Calculated Poisson's ratio, formation energy and shear modulus for crystals of space group Imm2 that contain nickel

Below you'll find Poisson's ratio, formation energy and shear modulus for 8 crystals of space group Imm2 that contain nickel. These are calculated values (SevenNet-l3i5, run in SevenNet 0.13.0).

| crystal | Poisson's ratio | formation energy (eV/atom) | shear modulus (GPa) |
|---|---|---|---|
| CoNiCu | 0.33 | 0.07 | 85.4 |
| Fe3NiB4 | 0.27 | −0.36 | 84.4 |
| Co3Ni | 0.31 | −0.03 | 68.2 |
| FeCoNi | 0.36 | −0.08 | 67.2 |
| TiCoNiSi6 | 0.35 | −0.38 | 45.3 |
| FeCoNiSi6 | 0.42 | −0.47 | 30.7 |
| NiRu5Si3Ge3 | 0.45 | −0.37 | 23.2 |
| CoNiIrSi6 | 0.43 | −0.46 | 23.1 |

Crystals with a higher shear modulus mostly have a lower Poisson's ratio, though not in every case. One exception is CoNiCu compared with Fe3NiB4: the shear modulus of CoNiCu is higher (85.4 GPa against 84.4 GPa), but its Poisson's ratio is higher, at 0.33 against 0.27. Of all the crystals listed, NiRu5Si3Ge3 has the highest Poisson's ratio and Fe3NiB4 the lowest Poisson's ratio: 0.45 and 0.27, respectively. For the 4 crystals that contain silicon, the mean Poisson's ratio is 0.41. For all the others it is 0.32.